**Calculated density and volume per atom for crystals of space group P6_3mc**

We calculated the density and volume per atom of 11 crystals of space group P6_3mc with rev-vdW-DF2. The runs were done in Quantum ESPRESSO. The table below collects the results. We list the mean atomic mass for reference. It derives from the formula, not from the calculations.

| crystal | density (g/cm³) | mean atomic mass (u) | volume per atom (Å³) |
|---|---|---|---|
| PtS2 | 7.5 | 86.40 | 19.236 |
| PbI2 | 6.0 | 153.67 | 42.818 |
| TiTe2 | 6.1 | 101.02 | 27.286 |
| PbBr2 | 5.7 | 122.34 | 35.588 |
| SnS2 | 4.4 | 60.94 | 23.205 |
| PbSe | 7.4 | 143.09 | 32.095 |
| PbS | 7.4 | 119.63 | 26.894 |
| PbTe | 7.5 | 167.40 | 36.983 |
| ZnIn2S4 | 4.4 | 60.47 | 23.060 |
| WTeS | 8.9 | 114.50 | 21.315 |
| BiSCl | 5.4 | 92.16 | 28.255 |

PbI2 has the largest volume per atom in the table, at 42.818 Å³. PtS2 has the smallest, at 19.236 Å³. In most cases, the crystals with a larger volume per atom also have a higher mean atomic mass.

SnS2 and WTeS form an exception. SnS2 leads in volume per atom, with 23.205 Å³ against 21.315 Å³. Its mean atomic mass is lower nonetheless, with 60.94 u against 114.50 u. For the 6 crystals that contain sulfur, the volume per atom averages 23.661 Å³. For the others, it averages 34.954 Å³. Moving one element down its group gives PbS 26.894 Å³, PbSe 32.095 Å³, PbTe 36.983 Å³. The volume per atom increases steadily.